### Calculated mean nearest-neighbour distance, work function and density of states near the Fermi level of films that contain antimony

The values in this table come from PBEsol calculations in the unnamed plane-wave code and cover the mean nearest-neighbour distance, work function and density of states near the Fermi level of 14 films that contain antimony.

```
crystal             crystal structure                     film  mean nearest-neighbour distance (Å)  work function (eV)  DOS within 0.2 eV of the Fermi level (states/eV per atom)
Th2BiSb(001)                        –  13 Å, Bi at the surface                                3.137                 3.8                                                      0.777
ThSb(001)                           –  13 Å, Sb at the surface                                3.120                 3.7                                                      0.801
ThSb2(100)                          –   9 Å, Sb at the surface                                3.067                 4.8                                                      0.681
PaSb2(100)                     P4/nmm                    6.4 Å                                3.014                 3.9                                                      1.453
GaInSb2(010)                       Cm                   11.4 Å                                2.867                 4.3                                                      0.421
TiSb2(101)                          –  11 Å, Sb at the surface                                2.791                 4.3                                                      0.629
Ti5Sn2Sb8(101)                      –  11 Å, Sn at the surface                                2.780                 4.1                                                      0.652
Ti5Pb2Sb8(101)                      –  11 Å, Pb at the surface                                2.779                 4.0                                                      0.661
Ti2Cr2BiSb3(10-10)                  –  14 Å, Bi at the surface                                2.715                 4.6                                                      0.562
Nb10Sb6As9P5(010)                   –   8 Å, Sb at the surface                                2.552                 4.5                                                      0.553
Be5Sn5Bi4Sb6(110)                   –  11 Å, Bi at the surface                                2.531                 4.3                                                      0.093
Cu7Sb2(110)                         –  11 Å, Sb at the surface                                2.516                 4.0                                                      0.306
Nb2SbC(11-20)                P6_3/mmc                    8.3 Å                                2.311                 4.1                                                      0.667
NbSbO2(110)                         –   8 Å, Sb at the surface                                2.051                 3.4                                                      0.335
```

Where the density of states near the Fermi level is higher, the mean nearest-neighbour distance is mostly larger too. The tendency does not hold between Nb2SbC(11-20) and GaInSb2(010): the density of states near the Fermi level is 0.667 states/eV per atom for Nb2SbC(11-20) and 0.421 states/eV per atom for GaInSb2(010), but the mean nearest-neighbour distance is 2.311 Å for Nb2SbC(11-20) and 2.867 Å for GaInSb2(010), so Nb2SbC(11-20) has the smaller mean nearest-neighbour distance. PaSb2(100) has the highest density of states near the Fermi level in the table, at 1.453 states/eV per atom, and Be5Sn5Bi4Sb6(110) the lowest, at 0.093 states/eV per atom.